## Crystals that contain titanium: calculated mean nearest-neighbour distance and density of states near the Fermi level

We calculated the mean nearest-neighbour distance and density of states near the Fermi level of 11 crystals that contain titanium with r2SCAN in VASP, and the table collects the results. The mean atomic mass needs no calculation beyond the formula itself.

| crystal | structure | mean nearest-neighbour distance (Å) | mean atomic mass (u) | DOS within 0.2 eV of the Fermi level (states/eV per atom) |
|---|---|---|---|---|
| TiAlPt4 | F-43m | 2.7451 | 142.5 | 0.696 |
| TiCu2AgMo | I4mm | 2.6886 | 75.8 | 0.875 |
| TiNbSi2Ge2 | F222 | 2.5787 | 57.0 | 0.261 |
| Ti2Al3PtRu4 | R3m | 2.5771 | 77.6 | 0.326 |
| Ti3PdSi4 | Pm | 2.4643 | 45.3 | 0.606 |
| TiCo2PtSi4 | Pm | 2.3277 | 59.1 | 0.506 |
| ZrTi2C3 | P-3m1 | 2.2189 | 37.2 | 0.132 |
| TiNbMoN3 | Amm2 | 2.1708 | 46.5 | 0.094 |
| Zr2Ti3N5 | I4/mmm | 2.1442 | 39.6 | 0.418 |
| TiNbMo2N4 | Cm | 2.0901 | 48.6 | 0.421 |
| TiRuCN | P3m1 | 2.0495 | 43.7 | 0.547 |

Crystals with a higher mean atomic mass mostly have a larger mean nearest-neighbour distance as well. For TiNbMo2N4 and ZrTi2C3, the mean atomic mass is 48.6 u and 37.2 u, and the mean nearest-neighbour distance is 2.0901 Å and 2.2189 Å. Here the crystal with the higher mean atomic mass has the smaller mean nearest-neighbour distance, against the tendency. The mean nearest-neighbour distance ranges from 2.0495 Å for TiRuCN to 2.7451 Å for TiAlPt4.